Below are 6 films that contain arsenic with their ionisation energy and electron affinity. All values were calculated with PBE+D3(BJ) using VASP. The geometries come from a prior relaxation with PBEsol.

| crystal | crystal structure | film | ionisation energy (eV) | electron affinity (eV) |
|---|---|---|---|---|
| LiMgAs(100) | P4/nmm | 7.9 Å | 3.42 | 3.313 |
| InAs(110) | zinc blende | 6.4 Å | 4.87 | 4.467 |
| GaAs(110) | zinc blende | 8.0 Å | 4.93 | 3.952 |
| AlGa2As3(11-20) | P3m1 | 10.1 Å | 5.04 | 4.300 |
| Al2BSbAs2(100) | Imm2 | 5.8 Å | 5.10 | 5.048 |
| Al3AsP2(11-20) | P3m1 | 5.9 Å | 5.48 | 5.138 |

Where the ionisation energy is higher, the electron affinity is mostly larger too. An exception: GaAs(110), with ionisation energy 4.93 eV, has an electron affinity of 3.952 eV, while InAs(110), with ionisation energy 4.87 eV, has 4.467 eV. So GaAs(110) has the higher ionisation energy, but its electron affinity is smaller. Averaged over the 3 crystals that contain aluminium, the ionisation energy is 5.21 eV. For the remaining crystals it is 4.41 eV. Ionisation energy ranges from 3.42 eV for LiMgAs(100) to 5.48 eV for Al3AsP2(11-20).